### Table of formation energy, density, effective hole mass and mean nearest-neighbour distance for crystals of four elements

The formation energy, density, effective hole mass and mean nearest-neighbour distance given below were computed for 11 crystals of four elements at the LDA level, with GPAW used for all runs.

```
crystal      structure  formation energy (eV/atom)  density (g/cm³)  hole mass (mₑ)  mean nearest-neighbour distance (Å)
Ba3SrLi4P4        C2/m                     −0.9842            3.857            0.22                               2.7668
AlCdPS             R3m                     −0.6719            3.895            0.33                               2.3470
Na3LuY2S6         C2/m                     −1.9885            4.066            0.50                               2.7004
GaInTeSe           R3m                     −0.3937            5.771            0.10                               2.6003
Ba2Mg4Bi3As         Cm                     −0.7339            5.822            0.15                               2.9174
ZrGe2SnO6       P4/mmm                     −1.8490            5.847            1.52                               2.1504
SiGeSn2O8         Immm                     −2.2097            6.399            1.32                               1.8522
TiCd2SnO6           R3                     −2.1334            6.784            1.22                               2.0006
LaTaSn2O6        Fm-3m                     −2.3048            7.085            0.44                               2.1983
ScTaSn2O6        Fm-3m                     −2.5633            7.280            0.36                               2.1389
GaWBiO6           P312                     −2.1350            8.347            0.55                               1.9638
```

Mean nearest-neighbour distance and density run roughly against each other: the crystals with a larger mean nearest-neighbour distance mostly have a lower density. An exception is found for Ba2Mg4Bi3As and AlCdPS: Ba2Mg4Bi3As has the larger mean nearest-neighbour distance of the two (2.9174 Å against 2.3470 Å), yet its density is higher (5.822 g/cm³ against 3.895 g/cm³). The smallest mean nearest-neighbour distance is obtained for SiGeSn2O8 (1.8522 Å) and the largest mean nearest-neighbour distance for Ba2Mg4Bi3As (2.9174 Å).